### Table of transverse speed of sound and elastic constant C33 for crystals of space group R-3 that contain oxygen

The table below lists the transverse speed of sound and elastic constant C33 of 13 crystals of space group R-3 that contain oxygen, calculated with SevenNet-0 in SevenNet 0.13.0.

```
crystal     transverse speed of sound (km/s)  C33 (GPa)
La2HfPbO6                                2.2        106
Ba2ZnB6O12                               2.5         65
Sr2TaBiO6                                2.5        170
Ta3RuO8                                  2.6        374
In2O3                                    2.8        145
MnCoO3                                   3.0        208
MgCuO3                                   3.3        193
Ga2O3                                    3.5        226
Li2TaSbO6                                3.8        250
MgMnO3                                   4.0        236
Li2TaPO6                                 4.4        335
MgTiO3                                   4.5        247
Al2O3                                    5.7        319
```

Crystals with a higher transverse speed of sound generally have a higher elastic constant C33 as well. Against this tendency, the elastic constant C33 of MgMnO3 is lower than that of Ta3RuO8, 236 GPa as opposed to 374 GPa, even though MgMnO3 has the higher transverse speed of sound of the two (4.0 km/s as opposed to 2.6 km/s). The 4 crystals that contain tantalum have a mean elastic constant C33 of 282 GPa, compared with 194 GPa for the rest.